Here we collect the formation energy, band gap and mean nearest-neighbour distance of 10 crystals that contain tin. The values come from calculations with HSE06, run in the unnamed code. The formula alone gives the mean atomic mass. No calculation is needed for it.

\begin{tabular}{lrrrrr}
\hline
crystal & structure & formation energy (eV/atom) & band gap (eV) & mean nearest-neighbour distance (Å) & mean atomic mass (u) \\
\hline
Li6SiSn2F18 & P3 & -2.980 & 8.21 & 1.8828 & 24.0 \\
Zr4TiSn3O16 & Pmm2 & -2.783 & 3.62 & 2.0494 & 42.7 \\
ZrSn3O8 & I-42m & -2.021 & 3.57 & 2.0033 & 47.9 \\
SnO2 & fluorite & -1.379 & 1.82 & 2.1856 & 50.2 \\
ZnSnP2 & I-42d & -0.264 & 1.68 & 2.4278 & 61.5 \\
ZnSnSb2 & I-42d & -0.125 & 0.50 & 2.7031 & 106.9 \\
AuSn & NiAs type & -0.135 & 0.00 & 2.8354 & 157.8 \\
SiSn3 & I-42d & 0.269 & 0.00 & 2.8279 & 96.1 \\
SnPb3 & I-42d & 0.133 & 0.00 & 3.1151 & 185.1 \\
RhSn2 & fluorite & -0.542 & 0.00 & 2.7359 & 113.4 \\
\hline
\end{tabular}

The band gap and the mean nearest-neighbour distance tend to move in opposite directions. A larger band gap usually goes with a smaller mean nearest-neighbour distance. Zr4TiSn3O16 and ZrSn3O8 break the pattern. The band gap is 3.62 eV for Zr4TiSn3O16 and 3.57 eV for ZrSn3O8. The mean nearest-neighbour distance is 2.0494 Å for Zr4TiSn3O16 and 2.0033 Å for ZrSn3O8, so that of Zr4TiSn3O16 is larger.